**Gap between filled and empty levels and maximum atomic spin moment of point defects in crystals that contain chlorine**

The table lists gap between filled and empty levels and maximum atomic spin moment for 6 point defects in crystals that contain chlorine. All values were calculated with HSE03 in VASP. The geometries used here come from a prior PBEsol relaxation.

| crystal | crystal structure | defect | gap between filled and empty levels (eV) | max. spin moment of an atom (μB) |
|---|---|---|---|---|
| Li6MgCl8 | Fm-3m | Cl vacancy (6-fold site), cell of 29 atoms | 0.8 | 0.0 |
| RbKTiCl6 | F-43m | Sb-doped, cell of 36 atoms | 0.7 | 0.2 |
| MgCdCl4 | – | Mg vacancy, sheet, cell of 23 atoms | 0.3 | 0.2 |
| LuYCl6 | – | Te-doped, sheet, cell of 32 atoms | 1.7 | 0.5 |
| Cs2NaScCl6 | Fm-3m | Ti-doped, cell of 40 atoms | 2.5 | 0.9 |
| CoCl2 | – | 14.3% Li, sheet | 0.1 | 2.7 |

CoCl2 with 14.3% Li has the largest maximum atomic spin moment in the table, at 2.7 μB. The Cl vacancy in Li6MgCl8 has the smallest, at 0.0 μB. For these crystals, the maximum atomic spin moment and the gap between filled and empty levels appear unrelated.